# Survey of maximum shift of a host atom, defect formation energy and outward shift of the neighbours in point defects in crystals that contain tin

Here are 13 point defects in crystals that contain tin with their maximum shift of a host atom, defect formation energy and outward shift of the neighbours. Every value was computed with LDA, and the runs were done in GPAW 26.7.0.

```json
[
  {"crystal": "Si14GeSn", "crystal structure": "P-42m", "defect": "Si vacancy (site 2 of 5), cell of 31 atoms", "max. shift of a host atom (Å)": 0.507, "defect formation energy (eV)": 2.92, "mean outward shift of neighbours (Å)": -0.32},
  {"crystal": "Si3Ge4Sn", "crystal structure": "P-43m", "defect": "Ge vacancy, cell of 31 atoms", "max. shift of a host atom (Å)": 1.480, "defect formation energy (eV)": 2.13, "mean outward shift of neighbours (Å)": -0.43},
  {"crystal": "SiGe10Sn", "crystal structure": "Pm", "defect": "Ge vacancy (site 7 of 10), cell of 23 atoms", "max. shift of a host atom (Å)": 1.686, "defect formation energy (eV)": 1.89, "mean outward shift of neighbours (Å)": -0.51},
  {"crystal": "Si2Ge3SnN8", "crystal structure": "Pm", "defect": "N vacancy (site 4 of 8), cell of 27 atoms", "max. shift of a host atom (Å)": 0.500, "defect formation energy (eV)": 1.88, "mean outward shift of neighbours (Å)": -0.18},
  {"crystal": "GeSn", "crystal structure": "P3m1", "defect": "Ge vacancy (site 3 of 4), cell of 31 atoms", "max. shift of a host atom (Å)": 0.752, "defect formation energy (eV)": 1.50, "mean outward shift of neighbours (Å)": -0.40},
  {"crystal": "Cd2Sn2Se3S", "crystal structure": "R3m", "defect": "Sn vacancy (next to 6 Se), cell of 31 atoms", "max. shift of a host atom (Å)": 0.181, "defect formation energy (eV)": 0.68, "mean outward shift of neighbours (Å)": -0.02},
  {"crystal": "Si4Ge5Sn", "crystal structure": "Cm", "defect": "Sn-on-Ge antisite (site 4 of 5), cell of 30 atoms", "max. shift of a host atom (Å)": 0.134, "defect formation energy (eV)": 0.34, "mean outward shift of neighbours (Å)": 0.13},
  {"crystal": "SiGe7Sn4", "crystal structure": "P3m1", "defect": "Sn-on-Ge antisite (site 1 of 7), cell of 36 atoms", "max. shift of a host atom (Å)": 0.145, "defect formation energy (eV)": 0.27, "mean outward shift of neighbours (Å)": 0.13},
  {"crystal": "Ge3Sn", "crystal structure": "P3m1", "defect": "Sn vacancy (site 2 of 2), cell of 31 atoms", "max. shift of a host atom (Å)": 0.599, "defect formation energy (eV)": 0.27, "mean outward shift of neighbours (Å)": -0.55},
  {"crystal": "SiGe2Sn", "crystal structure": "P-4m2", "defect": "Sn-on-Si antisite, cell of 32 atoms", "max. shift of a host atom (Å)": 0.174, "defect formation energy (eV)": -0.08, "mean outward shift of neighbours (Å)": 0.17},
  {"crystal": "SiGe6Sn", "crystal structure": "P3m1", "defect": "Ge-on-Sn antisite, cell of 32 atoms", "max. shift of a host atom (Å)": 0.138, "defect formation energy (eV)": -0.21, "mean outward shift of neighbours (Å)": -0.11},
  {"crystal": "Si2GeSn", "crystal structure": "P-4m2", "defect": "Si-on-Sn antisite, cell of 32 atoms", "max. shift of a host atom (Å)": 0.168, "defect formation energy (eV)": -0.27, "mean outward shift of neighbours (Å)": -0.17},
  {"crystal": "ScSnSbTe4", "crystal structure": "–", "defect": "Sn-on-Sb antisite, sheet, cell of 28 atoms", "max. shift of a host atom (Å)": 0.038, "defect formation energy (eV)": -0.29, "mean outward shift of neighbours (Å)": 0.03}
]
```

Among these crystals, the Sn-on-Si antisite in SiGe2Sn has the largest outward shift of the neighbours, at 0.17 Å, while the Sn vacancy in Ge3Sn has the smallest outward shift of the neighbours, at -0.55 Å. On the whole, the maximum shift of a host atom and the outward shift of the neighbours run against each other: where the maximum shift of a host atom is larger, the outward shift of the neighbours tends to be smaller. An exception to this trend shows up with the Sn-on-Si antisite in SiGe2Sn and the Ge-on-Sn antisite in SiGe6Sn. Although the Sn-on-Si antisite in SiGe2Sn has the larger maximum shift of a host atom of the two (0.174 Å against 0.138 Å), its outward shift of the neighbours is larger, at 0.17 Å against -0.11 Å. The energies below are for neutral defects, taking the pure elements as the source and sink of atoms.